# Crystals of space group Ibam: lattice parameter b and volume per atom

Listed here are 7 crystals of space group Ibam together with their lattice parameter b and volume per atom, each obtained from an rVV10 calculation in the unnamed plane-wave code.

| crystal | b (Å) | volume per atom (Å³) |
|---|---|---|
| BeCl2 | 9.6362 | 21.6 |
| GeS | 11.3644 | 23.3 |
| SiS2 | 9.5240 | 24.4 |
| GeS2 | 9.0009 | 25.9 |
| SnS2 | 8.8495 | 29.2 |
| SiTe2 | 9.5610 | 34.6 |
| GeTe | 13.3412 | 37.3 |

For the crystals listed, the lattice parameter b and the volume per atom appear to be unrelated in any clear way. The lattice parameter b is largest for GeTe and smallest for SnS2, with values of 13.3412 Å and 8.8495 Å.

The 3 crystals that contain germanium have a mean lattice parameter b of 11.2355 Å, and the others one of 9.3927 Å. A similar lattice parameter b does not mean a similar volume per atom here: SiS2 and SiTe2 have lattice parameters b of 9.5240 Å and 9.5610 Å, but volumes per atom of 24.4 Å³ and 34.6 Å³.